### Minimum optical phonon frequency and volume per atom of crystals that contain tin

The table below lists the minimum optical phonon frequency and volume per atom of 14 crystals that contain tin, calculated with MACE-MPA-0 in MACE 0.3.16. The mean atomic mass needs no calculation, since the formula alone fixes it.

| crystal | mean atomic mass (u) | min. optical phonon at Γ (cm⁻¹) | volume per atom (Å³) |
|---|---|---|---|
| SrInSn (Pnma) | 107 | 41 | 31.28 |
| CsSnI2Cl (P4/mmm) | 108 | −80 | 44.64 |
| MgSn3 (Cu3Au type) | 95 | 31 | 26.03 |
| MgFeSn2H6 (Amm2) | 32 | −420 | 12.60 |
| Co2Cu3AgSn2 (R3m) | 82 | 14 | 14.75 |
| PdPtSn2 (Pmn2_1) | 135 | 49 | 20.11 |
| Hf2SiSnO8 (Imm2) | 53 | 79 | 11.49 |
| Sr2NbSnO6 (P4/mmm) | 48 | −141 | 13.85 |
| SnSb2Te2S2 (I-4m2) | 97 | −208 | 28.92 |
| PtSn (NiAs type) | 157 | 77 | 20.93 |
| ZnSnPb2Te4 (P2/m) | 139 | −49 | 31.75 |
| TiSn (P6_3/mmc) | 83 | 46 | 26.49 |
| Si3Sn2C3 (P3m1) | 45 | 50 | 16.33 |
| Ni3Ag2Sn2 (Cm) | 90 | 55 | 17.20 |

The minimum optical phonon frequency and the volume per atom vary largely independently of each other across the table. If a phonon frequency below is negative, read it as imaginary. That is a sign the structure, in this form, is not stable.